### Longitudinal speed of sound and volume per atom of crystals that contain rhodium

I calculated the longitudinal speed of sound and volume per atom of 16 crystals that contain rhodium with PET-OMAD-S in UPET, and the table below lists the results.

| crystal | longitudinal speed of sound (km/s) | volume per atom (Å³) |
|---|---|---|
| LiRhO2 (R-3m) | 5.4 | 9.31 |
| Na2LiRh3O6 (C2/m) | 5.8 | 10.34 |
| In2Cu3RhO6 (C2/m) | 5.4 | 12.93 |
| ZnAlRh2 (P4/mmm) | 5.8 | 13.08 |
| LiAl2Rh (Heusler) | 6.1 | 13.35 |
| VRh8 (I4/mmm) | 6.4 | 13.35 |
| AlRh2W (P4/mmm) | 5.7 | 13.78 |
| TaRh3 (Cu3Au type) | 5.7 | 14.19 |
| TaRh2Ir (P4/mmm) | 5.5 | 14.34 |
| TaAl7Rh3W (P312) | 5.5 | 14.80 |
| Sc3AuRh2 (P-3m1) | 4.5 | 17.03 |
| CaRh2Ge2 (I4/mmm) | 4.9 | 17.48 |
| KRh2P2 (I4/mmm) | 4.5 | 19.41 |
| NbRhPb (half-Heusler) | 4.3 | 19.99 |
| AuRhPb4 (I422) | 2.7 | 23.38 |
| RhSb3 (Im-3) | 4.5 | 24.75 |

The longitudinal speed of sound and the volume per atom tend to move in opposite directions in this table, although a few rows break the pattern. One exception is LiAl2Rh: its longitudinal speed of sound is higher than that of LiRhO2 (6.1 km/s against 5.4 km/s), yet its volume per atom is larger (13.35 Å³ against 9.31 Å³). Averaged over the 3 crystals that contain oxygen, the volume per atom is 10.86 Å³. For the rest it is 16.84 Å³. The volume per atom runs from 9.31 Å³ for LiRhO2 up to 24.75 Å³ for RhSb3.

These calculations don't tell me whether all of these crystals can actually be made. Some exist only on paper.